### Defect formation energy, outward shift of the neighbours and maximum shift of a host atom of point defects in crystals that contain silicon

Below you find the defect formation energy, outward shift of the neighbours and maximum shift of a host atom of 8 point defects in crystals that contain silicon. None of these values were measured. They were calculated with PET-OMat-S in UPET.

| crystal | crystal structure | defect | defect formation energy (eV) | mean outward shift of neighbours (Å) | max. shift of a host atom (Å) |
|---|---|---|---|---|---|
| Si3N4 | I-43d | Si-on-N antisite, cell of 28 atoms | 9.113 | 0.29 | 0.31 |
| MgSiN2 | Pna2_1 | Mg vacancy, cell of 31 atoms | 5.931 | 0.17 | 0.26 |
| CoNi3Si8 | I4/mmm | Si-on-Ni antisite (site 1 of 2), cell of 24 atoms | 3.551 | 0.10 | 0.10 |
| Mg4Si2GeSnN8 | P1 | Mg vacancy (site 2 of 4), cell of 31 atoms | 6.334 | 0.09 | 0.23 |
| TiPd5Si | P4/mmm | Ti-on-Si antisite, cell of 28 atoms | 1.662 | 0.05 | 0.06 |
| SiGe | P-6m2 | Ge-on-Si antisite, cell of 36 atoms | −0.062 | 0.04 | 0.05 |
| Mg4ZrSi2SnN8 | P1 | N vacancy (site 8 of 8), cell of 31 atoms | 4.044 | 0.02 | 0.07 |
| SiGe3 | P-6m2 | Ge vacancy (site 3 of 3), cell of 31 atoms | 2.417 | −0.16 | 0.24 |

There is a tendency in the table. Crystals with a higher defect formation energy generally show a larger maximum shift of a host atom. It holds for most crystals, but not necessarily for all. Take the N vacancy in Mg4ZrSi2SnN8 and the Ge vacancy in SiGe3 as a counterexample. Their defect formation energy values are 4.044 eV and 2.417 eV. Their maximum shift of a host atom values are 0.07 Å and 0.24 Å. So the N vacancy in Mg4ZrSi2SnN8 has the higher defect formation energy, but its maximum shift of a host atom is smaller. The maximum shift of a host atom is largest for the Si-on-N antisite in Si3N4. Its value is 0.31 Å. The maximum shift of a host atom is smallest for the Ge-on-Si antisite in SiGe. Its value is 0.05 Å. The table contains 4 crystals that contain nitrogen. For these, the mean maximum shift of a host atom comes to 0.22 Å. For all others it comes to 0.11 Å. All defects here are neutral. Their energies assume that atoms are exchanged with the pure elements.